**Computed density of states near the Fermi level, surface energy and mean nearest-neighbour distance of films that contain silicon**

The table lists density of states near the Fermi level, surface energy and mean nearest-neighbour distance for 8 films that contain silicon. We compute every value with r2SCAN, running the unnamed code.

<table>
<tr><th>crystal</th><th>crystal structure</th><th>film</th><th>DOS within 0.2 eV of the Fermi level (states/eV per atom)</th><th>surface energy (J/m²)</th><th>mean nearest-neighbour distance (Å)</th></tr>
<tr><td>CoNiSi4(001)</td><td>C2/m</td><td>12.9 Å</td><td>0.342</td><td>1.99</td><td>2.2819</td></tr>
<tr><td>LuRu2Si2(100)</td><td>I4/mmm</td><td>8.3 Å</td><td>0.598</td><td>2.42</td><td>2.4797</td></tr>
<tr><td>ThCoSi3(100)</td><td>I4mm</td><td>10.3 Å</td><td>0.382</td><td>1.40</td><td>2.4018</td></tr>
<tr><td>Pt2Si3(0001)</td><td>P6_3/mmc</td><td>6.1 Å</td><td>0.303</td><td>1.28</td><td>2.4054</td></tr>
<tr><td>TaW2Si6(100)</td><td>C2/m</td><td>11.9 Å</td><td>0.451</td><td>2.42</td><td>2.5623</td></tr>
<tr><td>WMoSi4(100)</td><td>Cmmm</td><td>11.2 Å</td><td>0.356</td><td>2.37</td><td>2.5377</td></tr>
<tr><td>TiSi(100)</td><td>Pnma</td><td>16.3 Å</td><td>0.446</td><td>2.48</td><td>2.4607</td></tr>
<tr><td>HfTa2Si6(001)</td><td>C222</td><td>19.9 Å</td><td>0.381</td><td>2.51</td><td>2.5829</td></tr>
</table>

When the mean nearest-neighbour distance goes up, the surface energy mostly goes up with it. Take Pt2Si3(0001) and CoNiSi4(001). The mean nearest-neighbour distance of Pt2Si3(0001) is larger, 2.4054 Å against 2.2819 Å, but its surface energy, 1.28 J/m², is lower than that of CoNiSi4(001), 1.99 J/m². Of all these crystals, Pt2Si3(0001) shows the lowest surface energy at 1.28 J/m², while HfTa2Si6(001) reaches 2.51 J/m², the highest surface energy here.